**Ionisation energy, minimum direct gap and electron affinity of sheets that contain iodine**

For this part of the report we calculated the ionisation energy, minimum direct gap and electron affinity of 13 sheets that contain iodine using HSE06 in VASP, and the results are collected in the table. For the crystal structures we relied on a previous relaxation done with PBE+D3(BJ).

```
crystal           form  ionisation energy (eV)  minimum direct gap (eV)  electron affinity (eV)
SrIF      single layer                    7.43                     5.75                    1.75
MgI2          3 layers                    7.00                     4.90                    2.46
LaIO          2 layers                    7.15                     4.67                    2.48
CdI2          2 layers                    6.93                     3.51                    3.62
BiI3      single layer                    7.09                     3.51                    3.78
CdPbI4    single layer                    6.66                     3.44                    3.50
PbI2          2 layers                    6.79                     3.22                    3.61
CuI           4 layers                    5.57                     2.95                    2.62
SbI3      single layer                    6.55                     2.91                    3.78
AgI           2 layers                    6.20                     2.70                    3.50
AlCuI4        3 layers                    5.64                     1.89                    4.17
NbIBrO        2 layers                    6.04                     1.83                    4.22
Bi2PICl2      2 layers                    5.47                     1.68                    3.86
```

SrIF comes out with the highest ionisation energy in the table, 7.43 eV, while Bi2PICl2 has the lowest, 5.47 eV. Most of the time, the crystals whose minimum direct gap is larger are also the ones whose ionisation energy is higher. This does not hold for CuI and AgI, though: the minimum direct gap of CuI is larger (2.95 eV compared with 2.70 eV), yet its ionisation energy is lower than that of AgI (5.57 eV compared with 6.20 eV).